# Point defects in crystals that contain germanium: defect formation energy and gap between filled and empty levels

LDA calculations in Quantum ESPRESSO 7.5 gave the defect formation energy and gap between filled and empty levels listed here for 13 point defects in crystals that contain germanium.

```
crystal,crystal structure,defect,defect formation energy (eV),gap between filled and empty levels (eV)
Ti2Pt2SiGe,P-4m2,"Pt vacancy (next to 4 Ge and 4 Ti), cell of 23 atoms",3.2,0.07
Si2GeN4,R3m,"N vacancy (site 1 of 4), cell of 27 atoms",3.7,0.00
ZrGe5N8,R-3m,"N interstitial, cell of 29 atoms",2.2,0.00
ZnCu2GeSe4,I-4,"Se interstitial, cell of 33 atoms",2.3,0.00
SiGeO4,Pc,"O vacancy (site 1 of 4), cell of 23 atoms",4.2,4.45
GePbO4,Pmn2_1,"Ge-on-Pb antisite, cell of 24 atoms",-2.5,0.10
SiGe3,P6_3mc,"Si-on-Ge antisite (next to 1 Ge and 3 Si), cell of 32 atoms",-0.1,0.11
Ge2TeS,Cm,"Ge vacancy (site 1 of 2), cell of 35 atoms",0.7,0.00
Mg2SiGeN4,Pc,"N vacancy (site 4 of 4), cell of 31 atoms",4.7,0.10
GeO2,P4_2/mnm,"O vacancy, cell of 23 atoms",5.2,1.42
SiGe5N8,I-4,"H interstitial, cell of 29 atoms",1.7,0.00
Si5GeN8,I-4,"Ge-on-Si antisite (site 2 of 2), cell of 28 atoms",2.4,3.50
GeSb2Te3Se,–,"Te-on-Se antisite, sheet, cell of 28 atoms",0.2,0.27
```

Across these crystals, defect formation energy and gap between filled and empty levels do not follow each other in any clear way. Of the crystals, 3 contain oxygen. Their mean gap between filled and empty levels is 1.99 eV, against 0.41 eV for the others.